Data set: point defects in crystals that contain oxygen and their defect formation energy, outward shift of the neighbours and maximum shift of a host atom

The defect formation energy, outward shift of the neighbours and maximum shift of a host atom of 10 point defects in crystals that contain oxygen are given below. These values come from calculations with MACE-MPA-0 in MACE.

```
crystal    crystal structure                                             defect  defect formation energy (eV)  mean outward shift of neighbours (Å)  max. shift of a host atom (Å)
ZrHf3O8                   P1         Hf vacancy (site 1 of 3), cell of 23 atoms                          15.9                                  0.24                           0.72
Al4Bi2O9                Pbam          O vacancy (site 1 of 4), cell of 29 atoms                           5.2                                  0.11                           0.44
Na4SnO3                   Cc         Na vacancy (site 4 of 4), cell of 31 atoms                           1.3                                  0.30                           0.36
HfTi3O8                 C2/m          O vacancy (site 3 of 3), cell of 35 atoms                           4.0                                  0.25                           0.31
Na3InO2                 Pmmm        Na vacancy (12-fold site), cell of 23 atoms                           1.6                                  0.10                           0.21
YTaO4                  I-4m2         O vacancy (next to 2 Ta), cell of 29 atoms                           6.0                                  0.20                           0.20
CdSnO3                  C2/m                Sn-on-Cd antisite, cell of 30 atoms                          −0.3                                 −0.09                           0.17
SiSn3O8                 Cmmm         Sn vacancy (site 2 of 2), cell of 23 atoms                          10.8                                  0.11                           0.16
ZrHf2TiO8               Pmm2          O vacancy (site 8 of 8), cell of 23 atoms                           6.1                                  0.08                           0.11
MgZn2O3                 P3m1  Zn-on-Mg antisite (site 1 of 2), cell of 36 atoms                           2.3                                  0.02                           0.02
```

The outward shift of the neighbours and the maximum shift of a host atom go roughly hand in hand here. A larger outward shift of the neighbours generally comes with a larger maximum shift of a host atom. An exception to the trend: the Na vacancy in Na4SnO3 has a larger outward shift of the neighbours than the Hf vacancy in ZrHf3O8 (0.30 Å against 0.24 Å), but a smaller maximum shift of a host atom (0.36 Å against 0.72 Å). Likewise, the O vacancy in HfTi3O8 does not follow the tendency when set beside the O vacancy in Al4Bi2O9. Its outward shift of the neighbours of 0.25 Å is larger than the 0.11 Å of the O vacancy in Al4Bi2O9. Its maximum shift of a host atom of 0.31 Å is nevertheless smaller than the 0.44 Å of the O vacancy in Al4Bi2O9. The defects are neutral. Their energies are for atoms exchanged with the pure elements.